Point defects in crystals that contain sulfur: calculated maximum gap near the Fermi level, change in volume per atom and distance to the site's neighbours

The maximum gap near the Fermi level, change in volume per atom and distance to the site's neighbours in this table belong to 18 point defects in crystals that contain sulfur and result from calculations with r2SCAN+D3(BJ) in VASP.

| crystal | crystal structure | defect | max. gap near the Fermi level (eV) | change in volume (%) | mean distance to neighbours (Å) |
|---|---|---|---|---|---|
| Ga3InSe3S | P3m1 | Si-doped, cell of 32 atoms | 0.7 | -0.019 | 2.312 |
| Ga2In2Te3S | P3m1 | 25% Mg | 0.4 | -1.626 | 2.551 |
| WMoSe2S2 | Pm | 25% P | 0.3 | -0.440 | 2.402 |
| PtSnSe2S2 | Pm | P-doped, cell of 24 atoms | 0.5 | -3.572 | 2.499 |
| Ga4Se3S | Pm | I-doped, cell of 32 atoms | 1.4 | 1.289 | 2.771 |
| GaIn3Se2S2 | Pm | 25% Br | 0.9 | 0.832 | 2.856 |
| ZrHf4S10 | C2/m | 5% As | 0.8 | -0.551 | 2.678 |
| ZnS | R3m | 20% Ga | 1.5 | 3.546 | 2.342 |
| Mo4Se7S | R3m | As-doped, cell of 24 atoms | 0.5 | -1.611 | 2.518 |
| Sb4Se3S3 | P2_1/m | 12.5% Cd | 0.9 | -2.063 | 2.786 |
| HgS | P3_221 | 8.33% Cd | 1.5 | -1.552 | 2.493 |
| TiS3 | P2_1/m | 12.5% Sc | 0.6 | 1.460 | 2.625 |
| HfS2 | CdI2 type | P-doped, cell of 27 atoms | 1.0 | -1.458 | 2.552 |
| ZrHfS4 | C2/m | 25% Bi | 1.1 | 2.125 | 2.676 |
| ZrHfSeS3 | P3m1 | Te-doped, cell of 24 atoms | 0.5 | 3.308 | 2.874 |
| MoS2 | R3m | 5.56% As | 0.8 | -0.613 | 2.531 |
| Hf2Se3S | P3m1 | As-doped, cell of 24 atoms | 0.5 | -0.662 | 2.639 |
| CuBiSCl2 | Cmcm | 16.7% Zn | 0.6 | 2.275 | 2.354 |

The maximum gap near the Fermi level goes up and down with no clear dependence on the change in volume per atom. The 3 crystals that contain molybdenum have a mean maximum gap near the Fermi level of 0.5 eV. The others average 0.9 eV.